### Calculated surface energy, band gap and ionisation energy for films that contain silicon

The following table gives the surface energy, band gap and ionisation energy for 10 films that contain silicon. The values are results of PBE calculations run in Quantum ESPRESSO 7.5.

```
crystal	crystal structure	film	surface energy (J/m²)	band gap (eV)	ionisation energy (eV)
MgSiO3(100)	C2/m	6.3 Å	0.1	4.8	7.7
SiO2(0001)	P3_121	11.0 Å	2.2	3.7	8.4
SiGeO4(010)	P2_12_12	7.0 Å	1.1	2.7	7.2
ZnSiN2(010)	Pna2_1	9.5 Å	1.9	2.4	6.1
TiSiO4(110)	I4_1md	8.8 Å	0.5	2.3	7.7
MgSiN2(110)	I-42d	4.9 Å	2.0	2.0	5.0
SiC(11-20)	P-6m2	9.3 Å	1.7	0.7	5.0
ZnSiAsP(11-20)	R3m	3.9 Å	0.4	0.5	4.9
Si3Pb2C5(100)	C2	7.5 Å	1.2	0.3	3.7
ZrSiC2(010)	Pmc2_1	6.2 Å	1.8	0.3	3.7
```

For the rest of the table the mean band gap is 1.0 eV, whereas for the 4 crystals that contain oxygen it is 3.4 eV. The data suggest that band gap and ionisation energy are linked, in the sense that a higher ionisation energy is mostly found together with a larger band gap. The trend does not hold for all pairs. The band gap of SiGeO4(010) is larger than that of TiSiO4(110) (2.7 eV against 2.3 eV), but its ionisation energy is lower (7.2 eV against 7.7 eV).